This table covers 11 crystals of two elements. For each crystal it gives the band gap and elastic constant C12. The values come from calculations with rev-vdW-DF2, run in VASP.

<table>
<tr><th>crystal</th><th>band gap (eV)</th><th>C12 (GPa)</th></tr>
<tr><td>TiS2 (P6_3mc)</td><td>0.0</td><td>25.4</td></tr>
<tr><td>AlP (P-6m2)</td><td>0.0</td><td>147.3</td></tr>
<tr><td>GeSe (rock salt)</td><td>0.0</td><td>5.3</td></tr>
<tr><td>CoBr2 (CdI2 type)</td><td>0.0</td><td>25.2</td></tr>
<tr><td>SnSe (P6_3mc)</td><td>0.0</td><td>29.9</td></tr>
<tr><td>NiBr2 (CdI2 type)</td><td>0.4</td><td>25.0</td></tr>
<tr><td>WTe2 (P6_3/mmc)</td><td>0.8</td><td>25.9</td></tr>
<tr><td>WTe2 (R3m)</td><td>0.9</td><td>26.6</td></tr>
<tr><td>MnBr2 (CdI2 type)</td><td>1.3</td><td>18.8</td></tr>
<tr><td>SiSe2 (I-42d)</td><td>2.2</td><td>-0.1</td></tr>
<tr><td>MgC2 (rutile)</td><td>2.5</td><td>121.1</td></tr>
</table>

The elastic constant C12 ranges from -0.1 GPa for SiSe2 to 147.3 GPa for AlP. No clear link between the band gap and the elastic constant C12 appears in this table.